Band gap, electronic permittivity, density and static permittivity in crystals that contain oxygen

This entry lists 16 crystals that contain oxygen together with their band gap, electronic permittivity, density and static permittivity, which I obtained from r2SCAN calculations in the unnamed code.

| crystal | structure | band gap (eV) | electronic relative permittivity | density (g/cm³) | static relative permittivity |
|---|---|---|---|---|---|
| SiO2 | Pa-3 | 5.374 | 3.736 | 4.55 | 14 |
| Ca2MgHg3O6 | C2/m | 2.681 | 4.188 | 7.01 | 8 |
| BeO | zinc blende | 7.786 | 2.956 | 3.04 | 7 |
| LaClO | P4/nmm | 4.566 | 4.038 | 5.36 | 15 |
| HfO2 | I4_1/amd | 5.025 | 3.872 | 8.32 | 13 |
| YAlO3 | Pnma | 6.263 | 3.845 | 5.35 | 17 |
| KBrO3 | R3m | 4.200 | 2.757 | 3.28 | 6 |
| LaVO4 | I4_1/amd | 3.454 | 3.914 | 4.62 | 12 |
| Ba3P2O8 | R-3m | 5.936 | 3.111 | 5.22 | 14 |
| LaCuO2 | P6_3/mmc | 2.749 | 4.569 | 5.38 | 12 |
| LuTaO4 | Cmc2_1 | 4.041 | 4.415 | 8.94 | 26 |
| KTlO | C2/m | 1.500 | 4.619 | 6.12 | 10 |
| SrZrO3 | I4/mcm | 4.232 | 4.247 | 5.41 | 45 |
| SiGe3N4O2 | P1 | 3.906 | 3.655 | 4.18 | 7 |
| ZrO2 | P4_2/nmc | 4.598 | 5.075 | 6.03 | 55 |
| Si3GeO8 | C2/m | 4.901 | 3.427 | 4.84 | 11 |

Where the density is higher, the electronic permittivity tends to be higher too, with some exceptions. HfO2 does not fit this: its density is higher than that of LaCuO2 (8.32 g/cm³ against 5.38 g/cm³), yet its electronic permittivity is lower (3.872 against 4.569).